Using CP2K 2026.2 with PBE, the electron affinity, ionisation energy and mean nearest-neighbour distance were calculated for 15 single layers. The table shows the results.

| crystal | electron affinity (eV) | ionisation energy (eV) | mean nearest-neighbour distance (Å) |
|---|---|---|---|
| TiSnS4 | 6.535 | 6.594 | 2.490 |
| Zr3SeS5 | 5.415 | 6.465 | 2.591 |
| Hf3SeS5 | 5.153 | 6.391 | 2.562 |
| Sn2Se3S | 5.494 | 6.275 | 2.702 |
| As2O3 | 2.299 | 6.205 | 1.834 |
| Ta2PdS6 | 5.648 | 5.717 | 2.421 |
| WMo3Se2S6 | 4.091 | 5.716 | 2.436 |
| AuCl | 3.461 | 5.672 | 2.363 |
| W3MoSe2S6 | 3.901 | 5.586 | 2.434 |
| GeAsSe | 3.752 | 5.526 | 2.432 |
| GaN | 3.182 | 5.287 | 1.861 |
| W3Te2Se4 | 3.482 | 4.830 | 2.598 |
| TaRhTe4 | 4.417 | 4.436 | 2.722 |
| ZnO | 3.654 | 4.381 | 2.020 |
| Sn2Pb2SO3 | 2.337 | 4.375 | 2.264 |

A larger mean nearest-neighbour distance mostly goes with a larger electron affinity in this table. Compare W3Te2Se4 with Ta2PdS6. The mean nearest-neighbour distance of W3Te2Se4 is larger (2.598 Å against 2.421 Å), while its electron affinity is smaller (3.482 eV against 5.648 eV). Similar mean nearest-neighbour distance does not mean similar electron affinity. For Ta2PdS6 and W3MoSe2S6 the mean nearest-neighbour distance is 2.421 Å and 2.434 Å, the electron affinity 5.648 eV and 3.901 eV.